Films with (001) faces that contain iron: maximum atomic spin moment and surface energy

The table covers 11 films with (001) faces that contain iron. Their maximum atomic spin moment and surface energy were obtained from calculations with PBE in Quantum ESPRESSO.

| crystal | crystal structure | film | max. spin moment of an atom (μB) | surface energy (J/m²) |
|---|---|---|---|---|
| KFeSe2(001) | C2/c | 7.8 Å | 2.18 | 0.420 |
| Fe(001) | bcc | 5.7 Å | 2.97 | 2.489 |
| MnFe2(001) | Fmmm | 18.1 Å | 2.41 | 2.526 |
| Fe2SiGe(001) | P2_1 | 9.2 Å | 2.14 | 1.770 |
| Fe3Ni2(001) | Immm | 6.7 Å | 2.67 | 2.186 |
| Fe2Co(001) | Fmmm | 12.1 Å | 2.73 | 2.459 |
| Fe2Ni3(001) | Immm | 12.7 Å | 2.79 | 2.329 |
| FeCoNi(001) | P2/m | 6.1 Å | 2.89 | 2.387 |
| FeCo(001) | Imma | 4.0 Å | 2.86 | 2.180 |
| Fe2N(001) | Pbcn | 4.7 Å | 2.10 | 1.347 |
| Fe2Co2Ni(001) | C2/m | 5.5 Å | 2.89 | 2.567 |

The maximum atomic spin moment ranges from 2.10 μB for Fe2N(001) to 2.97 μB for Fe(001). Crystals with a higher surface energy tend to have a larger maximum atomic spin moment as well. MnFe2(001) has a higher surface energy than FeCo(001), 2.526 J/m² against 2.180 J/m², but a smaller maximum atomic spin moment, 2.41 μB against 2.86 μB. This runs against the trend. Splitting the table into the 4 crystals that contain cobalt and the rest gives mean maximum atomic spin moments of 2.84 μB and 2.47 μB.